**Computed Young's modulus, Poisson's ratio and transverse speed of sound for a set of crystals that contain cobalt**

Listed below are 10 crystals that contain cobalt together with their Young's modulus, Poisson's ratio and transverse speed of sound. Each value comes from a calculation with PET-OMat-S in UPET.

<table>
<tr><th>crystal</th><th>Young's modulus (GPa)</th><th>Poisson's ratio</th><th>transverse speed of sound (km/s)</th></tr>
<tr><td>Al6Co2NiPtRh2 (Imm2)</td><td>123.8</td><td>0.381</td><td>2.38</td></tr>
<tr><td>TiTaAlCo (Pmmm)</td><td>134.9</td><td>0.350</td><td>2.39</td></tr>
<tr><td>Fe3Co3Ni2 (Pmmm)</td><td>173.1</td><td>0.324</td><td>2.76</td></tr>
<tr><td>MnFe4Co3Pt2 (Pm)</td><td>180.7</td><td>0.338</td><td>2.47</td></tr>
<tr><td>CoPt6IrSi8 (Cm)</td><td>206.8</td><td>0.312</td><td>2.61</td></tr>
<tr><td>Co9Rh (Amm2)</td><td>222.4</td><td>0.251</td><td>3.08</td></tr>
<tr><td>CoPt (P4/nmm)</td><td>237.6</td><td>0.310</td><td>2.40</td></tr>
<tr><td>Mn2GaCo4Si (P4/nmm)</td><td>257.5</td><td>0.285</td><td>3.52</td></tr>
<tr><td>Mn2CrCo (Pmm2)</td><td>260.3</td><td>0.310</td><td>3.42</td></tr>
<tr><td>Co3Ni3W2 (Amm2)</td><td>300.1</td><td>0.304</td><td>3.00</td></tr>
</table>

In most cases, a higher Poisson's ratio goes together with a lower Young's modulus. One exception: Mn2CrCo has a higher Poisson's ratio than Co9Rh (0.310 against 0.251), while the Young's modulus of Mn2CrCo is higher (260.3 GPa against 222.4 GPa). Of the crystals in the table, Co3Ni3W2 has the highest Young's modulus, at 300.1 GPa, and Al6Co2NiPtRh2 has the lowest, at 123.8 GPa.